# The substitution energy and maximum gap near the Fermi level of indium-doped crystals that contain oxygen

The table below lists the substitution energy and maximum gap near the Fermi level of 12 indium-doped crystals that contain oxygen, all calculated with PBEsol in Quantum ESPRESSO.

| crystal | crystal structure | defect | substitution energy (eV) | max. gap near the Fermi level (eV) |
|---|---|---|---|---|
| Y2Si2O7 | P2_1/m | In-doped, cell of 44 atoms | 7.68 | 4.05 |
| Y2AlGaO6 | R3 | In-doped, cell of 40 atoms | 4.70 | 3.68 |
| ZrHfGe2O8 | I-4m2 | In-doped, cell of 36 atoms | 4.23 | 3.67 |
| NaLiGeTeO6 | R3 | In-doped, cell of 40 atoms | 2.93 | 2.69 |
| ZnGa2O4 | spinel | In-doped, cell of 28 atoms | 1.46 | 1.88 |
| MgZnO2 | P3m1 | In-doped, cell of 36 atoms | 1.00 | 1.44 |
| ScAl2GaO6 | R3 | In-doped, cell of 40 atoms | 0.96 | 4.29 |
| YZnGaO4 | R3m | In-doped, cell of 28 atoms | 0.90 | 2.08 |
| Sc2CdO4 | R3m | In-doped, cell of 28 atoms | 0.58 | 2.59 |
| Be3CdO4 | Pm | In-doped, cell of 32 atoms | 0.26 | 1.33 |
| LiCd5O3F5 | R3m | In-doped, cell of 28 atoms | -1.00 | 0.36 |
| NaTlO2 | R-3m | In-doped, cell of 28 atoms | -2.32 | 0.75 |

The maximum gap near the Fermi level ranges from 0.36 eV for In-doped LiCd5O3F5 up to 4.29 eV for In-doped ScAl2GaO6. Crystals with a higher substitution energy tend to have a larger maximum gap near the Fermi level as well. Compare In-doped ZrHfGe2O8 and In-doped ScAl2GaO6: the substitution energy is higher for In-doped ZrHfGe2O8 (4.23 eV, against 0.96 eV), while the maximum gap near the Fermi level is smaller (3.67 eV, against 4.29 eV). Likewise, when In-doped MgZnO2 is compared with In-doped Sc2CdO4, the substitution energy is higher for In-doped MgZnO2 (1.00 eV, against 0.58 eV for In-doped Sc2CdO4), but the maximum gap near the Fermi level of In-doped MgZnO2 is smaller than that of In-doped Sc2CdO4, with 1.44 eV against 2.59 eV. On average, the maximum gap near the Fermi level is 1.43 eV for the 3 crystals that contain cadmium and 2.73 eV for the remaining ones. The defects considered here are neutral, and their energies refer to atoms exchanged with the pure elements.